## Computed maximum gap near the Fermi level, distance to the site's neighbours, maximum atomic spin moment and change in volume per atom in point defects in crystals that contain oxygen

The values in this table were calculated, not taken from elsewhere: maximum gap near the Fermi level, distance to the site's neighbours, maximum atomic spin moment and change in volume per atom for 16 point defects in crystals that contain oxygen, from PBE runs in VASP 6.6.1.

| crystal | crystal structure | defect | max. gap near the Fermi level (eV) | mean distance to neighbours (Å) | max. spin moment of an atom (μB) | change in volume (%) |
|---|---|---|---|---|---|---|
| MgCO3 | R-3c | 25% B | 4.52 | 1.37 | 0.27 | 0.88 |
| TaVO5 | Pmm2 | 10% N | 0.36 | 1.67 | 0.44 | 0.29 |
| Hf2SiGeO8 | I-4 | 6.25% N | 2.85 | 1.83 | 0.52 | 0.86 |
| SiO2 | P4_12_12 | 12.5% Ga | 5.09 | 1.83 | 0.12 | 4.35 |
| Ba3SrNb2O9 | P-3m1 | Mo-doped, cell of 30 atoms | 2.07 | 1.89 | 0.69 | -0.83 |
| NaNbO3 | R3c | 8.33% N | 1.33 | 1.97 | 0.47 | 1.14 |
| MgAl2O4 | R3m | N-doped, cell of 28 atoms | 3.22 | 1.99 | 0.48 | 0.97 |
| ZrHfTi2O8 | Imm2 | Ta-doped, cell of 36 atoms | 2.41 | 2.01 | 0.23 | 1.25 |
| Li2ZrMoO6 | R3 | Co-doped, cell of 40 atoms | 0.69 | 2.07 | 2.29 | -0.09 |
| ScAlO3 | R3c | Mg-doped, cell of 40 atoms | 4.57 | 2.07 | 0.06 | 1.99 |
| TaNbB2O8 | I-4m2 | W-doped, cell of 48 atoms | 2.30 | 2.07 | 0.64 | 0.11 |
| SnSiO4 | Cmmm | 6.25% N, +3% biaxial strain in the (010) plane | 0.99 | 2.08 | 0.58 | 0.39 |
| NaCoO2 | P6_3/mmc | Zn-doped, cell of 32 atoms | 0.68 | 2.09 | 0.24 | 1.81 |
| ZrTi3O8 | P2/m | N-doped, cell of 24 atoms | 1.08 | 2.10 | 0.48 | 1.20 |
| ScGaO3 | R3c | 8.33% N | 2.03 | 2.14 | 0.52 | 1.41 |
| LuYO3 | P3m1 | 11.1% Zr | 3.71 | 2.30 | 0.47 | -0.43 |

- In terms of maximum atomic spin moment, Co-doped Li2ZrMoO6 was at the top with 2.29 μB and Mg-doped ScAlO3 at the bottom with 0.06 μB.
- The change in volume per atom and the maximum atomic spin moment tended to move in opposite directions: where the change in volume per atom was larger, the maximum atomic spin moment was mostly smaller.
- This did not hold for ScGaO3 with 8.33% N compared with TaVO5 with 10% N. With a larger change in volume per atom of 1.41 % against 0.29 %, ScGaO3 with 8.33% N still had a larger maximum atomic spin moment, 0.52 μB against 0.44 μB.
- Averaged over the 3 crystals that contain zirconium, the maximum atomic spin moment was 1.00 μB. For the others the mean was 0.42 μB.